### Volume per atom and shear modulus in crystals of space group R3, calculated values

The table lists the volume per atom and shear modulus of 14 crystals of space group R3, calculated with PBEsol in the unnamed code.

```
crystal        volume per atom (Å³)  shear modulus (GPa)
GdGa3O6                       10.73                68.12
Ru4Te5Se3                     20.00                87.48
ScAlGa2O6                      9.82                94.62
YScGa2O6                      11.20                73.19
LuGaO3                        11.88                67.45
Al3InS6                       18.20                45.73
Ga7As6P                       22.26                44.58
Mg2SiSnO6                     10.01                95.51
AlInO3                        10.85                86.00
Sr2Al3Ge3PbH3                 18.82                36.78
TiZn2GeO6                      9.84                95.53
Li2TaNbSe6                    21.41                13.16
Zn4SiGe3O12                    9.27               113.29
NaLiNb2O6                     11.91                38.52
```

At 22.26 Å³, the volume per atom of Ga7As6P is the largest in the table. That of Zn4SiGe3O12, at 9.27 Å³, is the smallest. The shear modulus mostly falls as the volume per atom rises across the table. Compared with LuGaO3, Ru4Te5Se3 has the larger volume per atom (20.00 Å³ against 11.88 Å³) and still the higher shear modulus (87.48 GPa against 67.45 GPa). Crystals that contain oxygen, 9 in number, average 10.61 Å³ in volume per atom. The remaining ones average 20.14 Å³.